Calculated bulk modulus, Poisson's ratio, band gap and shear modulus for crystals that contain fluorine

The values in the table were obtained from PBE calculations in SIESTA and cover the bulk modulus, Poisson's ratio, band gap and shear modulus of 9 crystals that contain fluorine.

| crystal | structure | bulk modulus (GPa) | Poisson's ratio | band gap (eV) | shear modulus (GPa) |
|---|---|---|---|---|---|
| TiTl2AgF6 | Fm-3m | 28.7 | 0.42 | 0.0 | 5.08 |
| VNiF | R3m | 82.0 | 0.36 | 0.0 | 26.05 |
| CsRbMnF6 | F-43m | 16.5 | 0.35 | 2.7 | 5.67 |
| LaOF | half-Heusler | 120.3 | 0.31 | 4.9 | 51.87 |
| CsF | rock salt | 25.8 | 0.30 | 5.3 | 11.67 |
| AlGaF6 | R-3 | 44.9 | 0.09 | 5.6 | 50.96 |
| RbF | CsCl type | 42.0 | 0.29 | 6.0 | 20.68 |
| KF | rock salt | 31.1 | 0.25 | 6.0 | 18.39 |
| K2LiAlF6 | Fm-3m | 49.5 | 0.26 | 7.4 | 28.48 |

A higher shear modulus tended to go with a higher bulk modulus in this set. Against this tendency, AlGaF6 had a higher shear modulus than VNiF (50.96 GPa against 26.05 GPa) but a bulk modulus that was lower (44.9 GPa against 82.0 GPa). The highest bulk modulus in the table was found for LaOF (120.3 GPa), the lowest bulk modulus for CsRbMnF6 (16.5 GPa). With a shear modulus of 51.87 GPa for LaOF and 50.96 GPa for AlGaF6, the two crystals were close in shear modulus, yet their bulk modulus came out clearly apart, at 120.3 GPa and 44.9 GPa.

As is usual for PBE, the calculated band gaps were likely smaller than measured ones.